## Crystals of space group P-6m2 that contain arsenic compared by formation energy and mean nearest-neighbour distance

Values of formation energy and mean nearest-neighbour distance were computed with PBEsol in VASP for 15 crystals of space group P-6m2 that contain arsenic. They are listed below. Unlike the other columns, the mean atomic mass is not calculated but taken from the formula.

| crystal | formation energy (eV/atom) | mean nearest-neighbour distance (Å) | mean atomic mass (u) |
|---|---|---|---|
| Y4As2S3 | -1.65 | 2.717 | 66.8 |
| BaLa3As3S | -1.37 | 2.939 | 101.4 |
| CaCdAsCl | -1.06 | 2.679 | 65.7 |
| Y2AlAs3 | -0.93 | 2.799 | 71.6 |
| La2AlAs3 | -0.86 | 2.903 | 88.3 |
| Eu2CuAgAs2 | -0.83 | 2.714 | 104.2 |
| TaNb5As6 | -0.72 | 2.608 | 91.3 |
| Ti2AlAs3 | -0.62 | 2.580 | 57.9 |
| Sc2GaAs2P | -0.50 | 2.529 | 56.7 |
| Ca3ZrAs2C | -0.50 | 2.610 | 53.3 |
| Li6AsN | -0.44 | 2.194 | 16.3 |
| K2Be2SbAs | -0.26 | 2.708 | 48.8 |
| V2SiAs2S2 | -0.13 | 2.377 | 49.1 |
| Sc2CoSiAs4 | -0.07 | 2.470 | 59.6 |
| Zn3BiAs2P | 0.18 | 2.448 | 83.7 |

Of all crystals in the table, BaLa3As3S has the largest mean nearest-neighbour distance, at 2.939 Å. Li6AsN has the smallest, at 2.194 Å. There is a tendency for the mean nearest-neighbour distance to be smaller in crystals whose formation energy is higher. One exception is K2Be2SbAs. Its formation energy is higher than that of Ti2AlAs3 (-0.26 eV/atom against -0.62 eV/atom), but its mean nearest-neighbour distance, 2.708 Å, is larger than that of Ti2AlAs3, 2.580 Å. Sc2CoSiAs4 and Li6AsN form another exception. Although Sc2CoSiAs4 has a higher formation energy than Li6AsN (-0.07 eV/atom and -0.44 eV/atom), the mean nearest-neighbour distance of Sc2CoSiAs4 (2.470 Å) is larger than that of Li6AsN (2.194 Å).